Calculated minimum direct gaps are given here for 10 crystals of space group P4/mmm that contain fluorine. The method is G0W0@PBE, and the program is VASP. The structures used here come from an earlier relaxation with PBEsol. The mean atomic mass is taken from the formula, not from the calculations.

| crystal | minimum direct gap (eV) | mean atomic mass (u) |
|---|---|---|
| CsNaF2 | 7.445 | 48 |
| BaSrF4 | 9.796 | 50 |
| K2HF | 7.207 | 25 |
| SrAlS2F | 2.452 | 40 |
| CsAgF2 | 3.812 | 70 |
| CsRbF2 | 8.464 | 64 |
| CsKF2 | 8.445 | 53 |
| AlPbS2F | 1.444 | 63 |
| InHF2 | 4.847 | 38 |
| RbLiMgF4 | 9.449 | 28 |

Sorting the table by the mean atomic mass does not bring the minimum direct gaps into any clear order. The crystals CsRbF2 and AlPbS2F have nearly the same mean atomic mass, 64 u and 63 u. Their minimum direct gap differs clearly, with 8.464 eV for CsRbF2 and 1.444 eV for AlPbS2F. The minimum direct gap rises steadily along CsNaF2 7.445 eV, CsKF2 8.445 eV, CsRbF2 8.464 eV. In this series one element moves down its group. The minimum direct gap is largest for BaSrF4 (9.796 eV). It is smallest for AlPbS2F (1.444 eV).